The table lists gap between filled and empty levels and maximum shift of a host atom for 9 point defects in crystals that contain carbon. All values were calculated with GFN1-xTB in tblite 0.8.0.

```
crystal  crystal structure                                                                        defect  gap between filled and empty levels (eV)  max. shift of a host atom (Å)
GeC3                 P-4m2                                             Li interstitial, cell of 33 atoms                                       0.0                           0.15
C                     R-3m  Li interstitial, −0.75% biaxial strain in the (0001) plane, cell of 33 atoms                                       0.0                           0.21
Si4SnC5               P3m1                                             Li interstitial, cell of 31 atoms                                       0.0                           0.09
SiC                   Imm2                                     C vacancy (site 2 of 3), cell of 29 atoms                                       0.1                           0.33
Si7SnC8                 Pm                                    Si vacancy (site 5 of 7), cell of 31 atoms                                       0.2                           0.75
TiSi4C5                R3m                                              C interstitial, cell of 41 atoms                                       0.2                           0.40
GeC               wurtzite                                             Ge interstitial, cell of 49 atoms                                       0.4                           0.46
Si5SnC6               P3m1                              C-on-Si antisite (site 4 of 5), cell of 48 atoms                                       1.6                           0.30
Si5PbC6               P3m1                                              O interstitial, cell of 37 atoms                                       1.8                           0.63
```

In most pairs of crystals, the one with the larger gap between filled and empty levels also has the larger maximum shift of a host atom. Compare the C-on-Si antisite in Si5SnC6 with the Si vacancy in Si7SnC8. The gap between filled and empty levels of the C-on-Si antisite in Si5SnC6 is larger: 1.6 eV against 0.2 eV. The maximum shift of a host atom of the C-on-Si antisite in Si5SnC6 is smaller: 0.30 Å against 0.75 Å.